Electron affinity, mean nearest-neighbour distance and minimum direct gap of films that contain aluminium: calculated values

The table below lists the electron affinity, mean nearest-neighbour distance and minimum direct gap of 8 films that contain aluminium, as they were calculated with PBEsol in VASP.

<table>
<tr><th>crystal</th><th>crystal structure</th><th>film</th><th>electron affinity (eV)</th><th>mean nearest-neighbour distance (Å)</th><th>minimum direct gap (eV)</th></tr>
<tr><td>Al2SbP(11-20)</td><td>P3m1</td><td>8.2 Å</td><td>3.92</td><td>2.4163</td><td>1.2</td></tr>
<tr><td>Al2O3(0001)</td><td>R-3c</td><td>13.0 Å</td><td>1.69</td><td>1.8170</td><td>4.9</td></tr>
<tr><td>Sc3AlN4(100)</td><td>I4/mmm</td><td>4.4 Å</td><td>2.70</td><td>2.0504</td><td>0.8</td></tr>
<tr><td>ScAlN2(010)</td><td>Pmmn</td><td>6.5 Å</td><td>2.89</td><td>2.0760</td><td>1.1</td></tr>
<tr><td>AlGa5N6(10-10)</td><td>P31m</td><td>14.3 Å</td><td>3.89</td><td>1.8972</td><td>2.1</td></tr>
<tr><td>Al2AsP(11-20)</td><td>R3m</td><td>5.9 Å</td><td>5.20</td><td>2.3694</td><td>0.3</td></tr>
<tr><td>Al2InP3(100)</td><td>Imm2</td><td>7.9 Å</td><td>4.26</td><td>2.3698</td><td>1.6</td></tr>
<tr><td>Li3AlGa2O6(010)</td><td>C2/m</td><td>8.6 Å</td><td>3.12</td><td>1.9337</td><td>2.7</td></tr>
</table>

As a tendency, the electron affinity increased along with the mean nearest-neighbour distance across the table. One exception was Al2SbP(11-20): its mean nearest-neighbour distance was larger than that of Al2AsP(11-20) (2.4163 Å against 2.3694 Å), yet its electron affinity, 3.92 eV, was smaller than the 5.20 eV of Al2AsP(11-20). The mean nearest-neighbour distance ranged from 1.8170 Å for Al2O3(0001) to 2.4163 Å for Al2SbP(11-20).